**A table of surface energy and mean nearest-neighbour distance for films with (11-20) faces that contain platinum**

This table lists the surface energy and mean nearest-neighbour distance of 9 films with (11-20) faces that contain platinum. All values were calculated with EAM in LAMMPS 22 Jul 2025.

```
crystal,crystal structure,film,surface energy (J/m²),mean nearest-neighbour distance (Å)
Ni4PdPt2(11-20),R3m,4.0 Å,2.188,2.505
FeNiPt(11-20),P3m1,5.3 Å,2.465,2.491
Ni6Pt(11-20),R-3m,3.8 Å,2.230,2.472
AuPt(11-20),WC type,7.0 Å,1.593,2.662
Al2NiCuPt(11-20),P3m1,4.1 Å,1.443,2.544
Co2Ni2Pt(11-20),R3m,6.4 Å,2.308,2.481
PdPt(11-20),R-3m,5.5 Å,2.188,2.617
Al3CuPt(11-20),P3m1,4.2 Å,1.141,2.593
CoNiPt(11-20),P3m1,3.9 Å,2.560,2.492
```

Start with the extremes. CoNiPt(11-20) has the highest surface energy in the table, at 2.560 J/m². Al3CuPt(11-20) has the lowest, at 1.141 J/m². Now compare mean nearest-neighbour distance and surface energy. Crystals with a larger mean nearest-neighbour distance mostly have a lower surface energy. This is a tendency, not a strict rule. Here is a case that breaks the rule. CoNiPt(11-20) has a mean nearest-neighbour distance of 2.492 Å, Ni6Pt(11-20) one of 2.472 Å. So the mean nearest-neighbour distance is larger for CoNiPt(11-20). Its surface energy is 2.560 J/m², though, and that is higher than 2.230 J/m² for Ni6Pt(11-20).